The rows hold 17 crystals of space group R3. Their maximum atomic spin moments are calculated values, obtained with PBEsol in FLEUR MaX-R8.1. Unlike the other values, mean atomic mass is taken directly from the formula.

```
crystal     mean atomic mass (u)  max. spin moment of an atom (μB)
MnBe3Au3Hg                   109                              3.71
MnBe3CdAu3                    98                              3.67
MnBe3AgAu3                    98                              3.71
LiMnBe3Au3                    85                              3.61
NiPbBi2O6                     78                              1.50
InCo4Ge3                      71                              0.27
LaFeBi2O6                     71                              3.88
GaCo4Ge3                      65                              0.27
AlCo4Ge3                      60                              0.29
Gd2AlGaO6                     51                              6.89
NbV2MoS6                      48                              0.29
MnCoSn2O6                     45                              4.19
Mn3FeSi4                      42                              0.73
LaSc2FeO6                     38                              3.92
MgTi2NiO6                     27                              1.52
TiAl2GaO6                     27                              0.76
TiAl3O6                       22                              0.77
```

Here the mean atomic mass of a crystal does not help to predict its maximum atomic spin moment. Split the table. The 3 crystals that contain germanium average 0.28 μB in maximum atomic spin moment, the remaining ones 2.80 μB.